Ionisation energy and interlayer binding energy of sheets that contain tellurium

Below are 9 sheets that contain tellurium with their ionisation energy and interlayer binding energy. All values were calculated in VASP at the PBE+D3(BJ) level.

```
crystal                             form  ionisation energy (eV)  binding energy of the two layers (J/m²)
MoTe2            turned 180°, Te over Mo                    4.68                                     0.59
BiSbTeSe2        turned 180°, Se over Te                    5.30                                     0.39
GaTe       turned 180°, Te over a hollow                    4.80                                     0.31
InTe             turned 180°, Te over In                    5.06                                     0.29
PtTe2            turned 180°, Te over Te                    4.54                                     0.27
Y2Te2Se             parallel, Te over Te                    5.66                                     0.26
MnBi2Te4         turned 180°, Te over Te                    4.56                                     0.24
Bi2Te2Se            parallel, Te over Te                    5.16                                     0.24
Bi2Te3              parallel, Te over Te                    5.10                                     0.23
```

Between the ionisation energy and the interlayer binding energy there is no clear connection in this set. Y2Te2Se has the highest ionisation energy, at 5.66 eV. PtTe2 has the lowest, at 4.54 eV. Mean ionisation energy: 5.37 eV for the 3 crystals that contain selenium, 4.79 eV for the rest.